**Mean nearest-neighbour distance, formation energy, isotopically pure lattice thermal conductivity at 300 K and maximum zone-centre phonon frequency without LO shift of crystals of three elements**

The following table brings together 8 crystals of three elements, with mean nearest-neighbour distance, formation energy, isotopically pure lattice thermal conductivity at 300 K and maximum zone-centre phonon frequency without LO shift for each, as calculated with r2SCAN in the unnamed program.

\begin{tabular}{lrrrrr}
\hline
crystal & structure & mean nearest-neighbour distance (Å) & formation energy (eV/atom) & lattice thermal conductivity at 300 K, single isotopes (W/(m K)) & max. phonon at Γ, no LO shift (cm⁻¹) \\
\hline
Al5SbAs4 & Imm2 & 2.48 & -0.542 & 47.19 & 368.34 \\
Ag2SnTe3 & Cmc2\_1 & 2.77 & -0.155 & 0.91 & 192.54 \\
GaAlP2 & Pmn2\_1 & 2.36 & -0.627 & 48.31 & 439.83 \\
ScAlN2 & Pmmn & 2.07 & -1.724 & 11.41 & 705.22 \\
Zn4SeS3 & Pmm2 & 2.35 & -0.954 & 20.82 & 328.84 \\
Ga3In2N5 & R3m & 1.99 & -0.342 & 57.57 & 717.27 \\
Cd5Te4Se & R3m & 2.78 & -0.594 & 4.45 & 182.80 \\
Al5As3P2 & R3m & 2.41 & -0.672 & 54.55 & 459.71 \\
\hline
\end{tabular}

Broadly speaking, a higher maximum zone-centre phonon frequency without LO shift goes hand in hand with a smaller mean nearest-neighbour distance in this table. The comparison between Al5As3P2 and Zn4SeS3 breaks the pattern. The maximum zone-centre phonon frequency without LO shift is 459.71 cm⁻¹ for Al5As3P2 and 328.84 cm⁻¹ for Zn4SeS3, but the mean nearest-neighbour distance of Al5As3P2, 2.41 Å, is larger than the 2.35 Å found for Zn4SeS3.